### Results for crystals that contain oxygen: maximum atomic spin moment and density of states near the Fermi level

The table lists 7 crystals that contain oxygen together with their maximum atomic spin moment and density of states near the Fermi level. All values were calculated with LDA in GPAW 26.7.0. The crystal structures were relaxed beforehand with r2SCAN, a different method from the one used for these values.

| crystal | structure | max. spin moment of an atom (μB) | DOS within 0.2 eV of the Fermi level (states/eV per atom) |
|---|---|---|---|
| TiTaO4 | I-4m2 | 0.54 | 0.7 |
| ZrRuPb2O6 | P4/mmm | 0.88 | 0.4 |
| Sr2CrO4 | I4/mmm | 1.63 | 0.4 |
| LaFeO3 | cubic perovskite | 2.52 | 0.5 |
| Ba2CoMoO6 | Fm-3m | 2.55 | 0.4 |
| Ba2NbFeO6 | P4/mmm | 3.24 | 0.3 |
| Ba2TaFeO6 | P4/mmm | 3.27 | 0.2 |

The largest maximum atomic spin moment in this set belongs to Ba2TaFeO6, and the smallest maximum atomic spin moment belongs to TiTaO4. Their values are 3.27 μB and 0.54 μB. On the whole, a higher density of states near the Fermi level goes with a smaller maximum atomic spin moment in this table. A few crystals may not follow this.

LaFeO3 and ZrRuPb2O6 go against this tendency. LaFeO3 has the higher density of states near the Fermi level of the two (0.5 states/eV per atom and 0.4 states/eV per atom), but its maximum atomic spin moment of 2.52 μB is larger than that of ZrRuPb2O6, which is 0.88 μB. It helps to look at a subset. Among the crystals, 3 contain barium. Their mean maximum atomic spin moment is 3.02 μB, against 1.39 μB for the remaining ones.